## Mean nearest-neighbour distance and density of crystals of three elements

The mean nearest-neighbour distance and density shown for these 7 crystals of three elements come from MACE-MPA-0 calculations run in MACE.

| crystal | structure | mean nearest-neighbour distance (Å) | density (g/cm³) |
|---|---|---|---|
| InNi2Au | F-43m | 2.697 | 11.79 |
| V2CoAu | P4/mmm | 2.416 | 10.61 |
| TiWO5 | Amm2 | 1.913 | 5.45 |
| GeSiO3 | cubic perovskite | 1.962 | 5.19 |
| PrYH6 | P4/mmm | 2.294 | 5.13 |
| Cs6I4O | R-3c | 3.280 | 3.87 |
| MgZnS2 | Pmc2_1 | 2.388 | 2.94 |

The density and the mean nearest-neighbour distance vary here without a clear connection. InNi2Au has the highest density in the table (11.79 g/cm³). The lowest belongs to MgZnS2 (2.94 g/cm³).